### Summary of formation energy and lattice parameter c in crystals of the NiAs type that contain sulfur

PET-OMat-S calculations in UPET give the formation energy and lattice parameter c shown below for 8 crystals of the NiAs type that contain sulfur. The column of mean atomic mass needs no calculation, since the formula fixes it.

```
crystal	formation energy (eV/atom)	mean atomic mass (u)	c (Å)
VS	-0.88	41.50	6.10
NiS	-0.28	45.38	5.18
CoS	-0.30	45.50	5.18
ZnS	-0.48	48.72	5.91
YS	-1.91	60.48	6.88
ZrS	-1.61	61.64	7.24
CdS	-0.47	72.23	6.48
InS	-0.35	73.44	7.10
```

Where the mean atomic mass is higher, the lattice parameter c is usually larger too. Compared with VS, CoS has a higher mean atomic mass (45.50 u, 41.50 u) and still a smaller lattice parameter c (5.18 Å, 6.10 Å).